Table of band gaps for crystals that contain silicon

Using VASP with HSE06, we computed the band gaps of 20 crystals that contain silicon. The results are listed in the table. For the geometry, structures that had previously been relaxed with PBEsol were used. The mean atomic mass was not calculated in the runs. It was worked out from the chemical formula. Calculations like these said nothing about whether the crystals can all be made. Some of them have never been more than paper structures.

| crystal | band gap (eV) | mean atomic mass (u) |
|---|---|---|
| SiO2 (P6_322) | 7.27 | 20.0 |
| Sc2Si3N4O3 (P-42_1m) | 3.75 | 23.2 |
| ZrTiSi2O8 (P1) | 6.02 | 26.9 |
| Si3SnO8 (P2) | 5.67 | 27.6 |
| VInSi2O8 (I-4m2) | 2.52 | 29.2 |
| TiSi2SnO8 (I-4m2) | 4.52 | 29.2 |
| ZrSiO4 (I-4m2) | 5.02 | 30.6 |
| Zr2SiSnO8 (Pmmm) | 3.34 | 38.1 |
| SiGeSn2O8 (Cmm2) | 3.29 | 38.8 |
| Si2Ge (P3m1) | 0.97 | 42.9 |
| Si2PbN4 (Cc) | 2.20 | 45.6 |
| Hf2TiSiO8 (Cmm2) | 3.74 | 46.7 |
| Si4GeSn (P-1) | 1.01 | 50.6 |
| Si3Sn (Pm) | 0.68 | 50.7 |
| Si3Sn (P-4m2) | 0.71 | 50.7 |
| Si2Ge2SnC (P3m1) | 0.00 | 55.4 |
| Ti2SiPb3O9 (P4/mmm) | 2.26 | 59.3 |
| SiGe4Sn (Imm2) | 0.63 | 72.9 |
| IrSi (P2_13) | 0.00 | 110.2 |
| HfPtSi (Pnma) | 0.00 | 133.9 |

Averaged over the 11 crystals that contain oxygen, the band gap was 4.31 eV. For the other crystals it was 0.69 eV. I found that a higher mean atomic mass usually went together with a smaller band gap. This did not hold for Hf2TiSiO8 and VInSi2O8. The mean atomic mass of Hf2TiSiO8 was higher, 46.7 u against 29.2 u, yet its band gap was larger, 3.74 eV against 2.52 eV.